Films that contain aluminium: band gap, mean nearest-neighbour distance and surface energy

All values in the table are calculated. They cover the band gap, mean nearest-neighbour distance and surface energy of 13 films that contain aluminium and come from PBEsol runs in VASP.

```
crystal              crystal structure    film  band gap (eV)  mean nearest-neighbour distance (Å)  surface energy (J/m²)
Zr2Al(11-20)                  P6_3/mmc   7.3 Å           0.00                                 2.83                    1.9
AlInTe3(0001)                      R-3  19.5 Å           0.15                                 2.80                    0.1
Al3GaSb4(11-20)                    R3m   6.5 Å           0.00                                 2.66                    0.6
AlPt(110)                    CsCl type  17.3 Å           0.00                                 2.60                    1.2
Al3Ir(010)                        C2/m   8.7 Å           0.00                                 2.57                    1.7
Al2CuRu(110)                    P4/mmm   8.6 Å           0.00                                 2.53                    1.8
AlCuAg2(11-20)                    P3m1   5.7 Å           0.00                                 2.52                    1.3
Al2Ga3Sb2As3(11-20)                R3m   8.3 Å           0.76                                 2.49                    0.6
Al2NiRh(110)                    P4/mmm   6.2 Å           0.00                                 2.48                    1.9
AlAs(11-20)                   wurtzite   8.0 Å           1.62                                 2.43                    0.7
Al2InP3(010)                      Imm2  11.9 Å           1.03                                 2.38                    1.0
AlInP2(11-20)                      R3m   4.0 Å           1.96                                 2.35                    0.7
AlP(11-20)                    wurtzite   9.7 Å           1.80                                 2.34                    0.9
```

In most cases a crystal with a larger mean nearest-neighbour distance has a smaller band gap. Compare AlInTe3(0001) and Al2CuRu(110): 2.80 Å against 2.53 Å for the mean nearest-neighbour distance, but 0.15 eV against 0.00 eV for the band gap, so the band gap of AlInTe3(0001) is larger despite its larger mean nearest-neighbour distance. At the top end, Zr2Al(11-20) reaches a mean nearest-neighbour distance of 2.83 Å, and at the bottom end AlP(11-20) has 2.34 Å.